I ran PET-OMat-S calculations in UPET 0.3.1 for 8 crystals that contain silicon, and the table collects their elastic constant C44 and elastic constant C33.

| crystal | structure | C44 (GPa) | C33 (GPa) |
|---|---|---|---|
| RuMo3Si4 | P-6m2 | 164.7 | 353.54 |
| NbCoNiSi2 | I-4m2 | 90.5 | 306.36 |
| Si5SnPbC5 | P3 | 89.1 | 321.02 |
| Fe4Si3Sn | R3 | 87.6 | 267.16 |
| Mn2SiSn | P-6m2 | 64.6 | 234.99 |
| Pd4SiGe | P-6m2 | 45.1 | 176.46 |
| Al2PdSi2 | P-3m1 | 43.5 | 112.80 |
| TiVSi | R3m | 9.6 | 187.89 |

Elastic constant C33 ranges from 112.80 GPa for Al2PdSi2 up to 353.54 GPa for RuMo3Si4. Where the elastic constant C44 is higher, the elastic constant C33 is usually higher too. One case against the trend: for NbCoNiSi2 the elastic constant C44 is 90.5 GPa and the elastic constant C33 is 306.36 GPa, for Si5SnPbC5 the elastic constant C44 is 89.1 GPa and the elastic constant C33 is 321.02 GPa. The higher elastic constant C44 here comes with the lower elastic constant C33.